Point defects in crystals that contain hafnium, calculated outward shift of the neighbours, defect formation energy and maximum shift of a host atom

Listed are 14 point defects in crystals that contain hafnium with their outward shift of the neighbours, defect formation energy and maximum shift of a host atom, all computed at the PET-MAD-S 1.6 level in UPET.

| crystal | crystal structure | defect | mean outward shift of neighbours (Å) | defect formation energy (eV) | max. shift of a host atom (Å) |
|---|---|---|---|---|---|
| HfTiVN3 | P3m1 | Hf vacancy, cell of 23 atoms | 0.05 | 2.4 | 0.200 |
| Zr3HfN4 | C2/m | Hf vacancy, cell of 31 atoms | 0.13 | 2.4 | 0.158 |
| Hf5N5O2 | C2/m | N vacancy (site 3 of 3), cell of 35 atoms | -0.01 | 4.7 | 0.143 |
| ZrHfAl4C5 | R3m | Hf-on-Al antisite (site 2 of 4), cell of 33 atoms | 0.09 | -0.3 | 0.138 |
| Zr2HfCN2 | P3m1 | Zr vacancy (next to 3 C and 3 N), cell of 23 atoms | 0.09 | 5.1 | 0.126 |
| HfAl2W3C2 | P3m1 | W-on-Hf antisite, cell of 32 atoms | -0.03 | 1.6 | 0.111 |
| Hf4TiC5 | R-3m | C vacancy (site 2 of 3), cell of 39 atoms | 0.08 | 1.5 | 0.086 |
| HfTiN | Cmmm | N vacancy (next to 2 Hf and 4 Ti), cell of 23 atoms | 0.04 | 4.5 | 0.076 |
| ZrHfN2 | P-6m2 | N vacancy, cell of 35 atoms | 0.02 | 3.9 | 0.067 |
| Hf2Ge | I4/mcm | Ge vacancy, cell of 23 atoms | -0.02 | 2.9 | 0.037 |
| Hf3Nb5N8 | Pmm2 | N vacancy (site 3 of 4), cell of 31 atoms | -0.01 | 2.9 | 0.036 |
| Zr4Hf2CN5 | P3m1 | C-on-N antisite (site 2 of 5), cell of 36 atoms | -0.02 | 1.6 | 0.033 |
| HfNbN2 | Pmma | Nb-on-Hf antisite, cell of 32 atoms | -0.02 | 1.1 | 0.020 |
| HfTaNb4N6 | Amm2 | Ta-on-Nb antisite (site 1 of 4), cell of 24 atoms | -0.02 | 0.1 | 0.018 |

Of these crystals, the Hf vacancy in Zr3HfN4 has the largest outward shift of the neighbours, at 0.13 Å, and the W-on-Hf antisite in HfAl2W3C2 the smallest outward shift of the neighbours, at -0.03 Å. A larger maximum shift of a host atom tends to go with a larger outward shift of the neighbours. Against this, the W-on-Hf antisite in HfAl2W3C2 has a larger maximum shift of a host atom than the N vacancy in Hf3Nb5N8 (0.111 Å against 0.036 Å) but a smaller outward shift of the neighbours (-0.03 Å against -0.01 Å). Likewise, the maximum shift of a host atom of the N vacancy in Hf5N5O2 is larger than that of the C vacancy in Hf4TiC5 (0.143 Å against 0.086 Å), while its outward shift of the neighbours is smaller (-0.01 Å against 0.08 Å). The outward shift of the neighbours averages 0.06 Å among the 5 crystals that contain zirconium and 0.01 Å among the others.

The defects are neutral, and their energies refer to atoms exchanged with the pure elements.